# Debye temperature, density and Young's modulus of crystals that contain sulfur

We report here the Debye temperature, density and Young's modulus of 11 crystals that contain sulfur, as calculated at the SevenNet-0 level in SevenNet 0.13.0.

```json
[
  {"crystal": "Co4Se3S5 (R3)", "elastic Debye temperature (K)": 393.6, "density (g/cm³)": 5.90, "Young's modulus (GPa)": 130},
  {"crystal": "Zr2SN (R-3m)", "elastic Debye temperature (K)": 408.3, "density (g/cm³)": 6.18, "Young's modulus (GPa)": 153},
  {"crystal": "SnPb2S3 (P-3m1)", "elastic Debye temperature (K)": 201.4, "density (g/cm³)": 6.60, "Young's modulus (GPa)": 56},
  {"crystal": "Ga2Cu2Se3S (I4/mmm)", "elastic Debye temperature (K)": 313.9, "density (g/cm³)": 6.10, "Young's modulus (GPa)": 98},
  {"crystal": "Mg6ZnS7 (R-3m)", "elastic Debye temperature (K)": 427.4, "density (g/cm³)": 2.93, "Young's modulus (GPa)": 85},
  {"crystal": "Zn2SeS (R-3m)", "elastic Debye temperature (K)": 292.8, "density (g/cm³)": 5.57, "Young's modulus (GPa)": 79},
  {"crystal": "BaS (rock salt)", "elastic Debye temperature (K)": 231.6, "density (g/cm³)": 4.17, "Young's modulus (GPa)": 54},
  {"crystal": "Co4Se7S (R3)", "elastic Debye temperature (K)": 325.7, "density (g/cm³)": 6.94, "Young's modulus (GPa)": 113},
  {"crystal": "Mg2TeS (P3m1)", "elastic Debye temperature (K)": 250.6, "density (g/cm³)": 3.05, "Young's modulus (GPa)": 42},
  {"crystal": "Ba3SiS (Pm-3m)", "elastic Debye temperature (K)": 179.8, "density (g/cm³)": 3.85, "Young's modulus (GPa)": 34},
  {"crystal": "Pb4SeS3 (Pmmm)", "elastic Debye temperature (K)": 180.8, "density (g/cm³)": 7.48, "Young's modulus (GPa)": 53}
]
```

Values of the Young's modulus range from 34 GPa for Ba3SiS to 153 GPa for Zr2SN. Crystals with a higher Young's modulus generally have a higher Debye temperature as well. Co4Se3S5 and Mg6ZnS7 depart from this pattern: with 130 GPa against 85 GPa, Co4Se3S5 has the higher Young's modulus, yet its Debye temperature of 393.6 K is lower than the 427.4 K found for Mg6ZnS7.